### Crystals that contain hafnium compared by band gap and density

For 12 crystals that contain hafnium, the band gap and density given here were computed with HSE06, using VASP.

| crystal | structure | band gap (eV) | density (g/cm³) |
|---|---|---|---|
| HfPd3 | Cu3Au type | 0.00 | 13.2 |
| Sr2HfSe4 | I4/mmm | 0.88 | 5.4 |
| Zr2HfSiC4 | P3m1 | 1.39 | 6.2 |
| Zr2HfTiS2O6 | C2 | 2.36 | 4.8 |
| HfCdCu2S4 | I-42m | 2.39 | 5.3 |
| Ba2HfTiO6 | Fm-3m | 4.00 | 7.4 |
| ZrHf2TiO8 | C2/m | 4.18 | 7.2 |
| Sr2HfTiO6 | I4/m | 4.27 | 6.5 |
| Ba2ZrHfO6 | Fm-3m | 4.92 | 7.3 |
| Ca2HfO4 | I4/mmm | 5.11 | 5.4 |
| Zr3HfO8 | I-42m | 5.85 | 7.2 |
| ZrHfSiGeO8 | I-4m2 | 6.72 | 6.2 |

- Of the crystals in the table, ZrHfSiGeO8 has the largest band gap, at 6.72 eV, and HfPd3 has the smallest, at 0.00 eV.
- Within this table there is no discernible connection between the band gap and the density.
- The 8 crystals that contain oxygen have a mean band gap of 4.68 eV, while the remaining ones average 1.17 eV.